The minimum direct gap and mean nearest-neighbour distance shown here for 11 crystals that contain barium were obtained by calculation, with AM05 as the method and SIESTA as the program. Unlike the other columns, the mean atomic mass needs no calculation beyond the chemical formula.

| crystal | minimum direct gap (eV) | mean atomic mass (u) | mean nearest-neighbour distance (Å) |
|---|---|---|---|
| BaSrTi2O6 (P4/mmm) | 2.021 | 41.7 | 2.124 |
| BaSrZr2O6 (P4/mmm) | 3.413 | 50.3 | 2.244 |
| Ba2ZrTiO6 (P4mm) | 2.373 | 51.0 | 2.139 |
| BaCaSn2O6 (P4/mmm) | 0.745 | 51.1 | 2.217 |
| Ba2TaAlO6 (P4/mmm) | 1.275 | 57.9 | 2.128 |
| Ba2ZrHfO6 (P4/mmm) | 3.399 | 64.0 | 2.256 |
| BaSrHf2O6 (P4/mmm) | 3.810 | 67.8 | 2.228 |
| BaO (rock salt) | 2.038 | 76.7 | 2.769 |
| BaIF (P4/nmm) | 4.227 | 94.4 | 2.991 |
| Ba3BiP (P-6m2) | 0.699 | 130.4 | 3.180 |
| BaTe (rock salt) | 2.430 | 132.5 | 3.492 |

The mean nearest-neighbour distance spans from 2.124 Å for BaSrTi2O6 up to 3.492 Å for BaTe. If we compare the mean nearest-neighbour distance with the mean atomic mass, we find that the two rise together for the most part.

The tendency does not always hold. For BaSrZr2O6 the mean nearest-neighbour distance is 2.244 Å, for Ba2TaAlO6 it is 2.128 Å. The mean atomic mass of BaSrZr2O6 is 50.3 u, which is lower than the 57.9 u of Ba2TaAlO6. If we change only one element and move it down its group, the mean nearest-neighbour distance does not change in one direction: BaSrTi2O6 2.124 Å, BaSrZr2O6 2.244 Å, BaSrHf2O6 2.228 Å.